### Volume per atom and density of crystals of space group P-3m1

We calculated volume per atom and density for 9 crystals of space group P-3m1 with r2SCAN, using the unnamed code. The table gives the results. Unlike the other columns, the mean atomic mass comes from the formula alone.

\begin{tabular}{lrrr}
\hline
crystal & mean atomic mass (u) & volume per atom (Å³) & density (g/cm³) \\
\hline
ZrPdTe4 & 118.0 & 29.3 & 6.699 \\
Ti2Nb4C3 & 55.9 & 13.8 & 6.754 \\
LaScAl2O6 & 33.4 & 11.8 & 4.681 \\
HfW2C3 & 97.0 & 11.0 & 14.703 \\
Ti2TaC2N & 52.5 & 10.3 & 8.482 \\
CaAl2Si2 & 30.0 & 21.1 & 2.367 \\
Ba2CaPb3O9 & 72.0 & 15.5 & 7.740 \\
ScAlInN3 & 38.1 & 10.8 & 5.883 \\
Ti3C2N & 30.3 & 9.9 & 5.072 \\
\hline
\end{tabular}

Crystals with a higher mean atomic mass mostly have a higher density. ZrPdTe4 departs from this. Its mean atomic mass is higher than that of Ti2TaC2N (118.0 u against 52.5 u), yet its density is lower (6.699 g/cm³ against 8.482 g/cm³). The lower density of ZrPdTe4 despite its heavier atoms follows from its volume per atom, 29.3 Å³ compared with 10.3 Å³ for Ti2TaC2N. Separating the 3 crystals that contain aluminium gives a mean density of 4.310 g/cm³ for them and 8.242 g/cm³ for the rest. The density ranges from 2.367 g/cm³ for CaAl2Si2 to 14.703 g/cm³ for HfW2C3.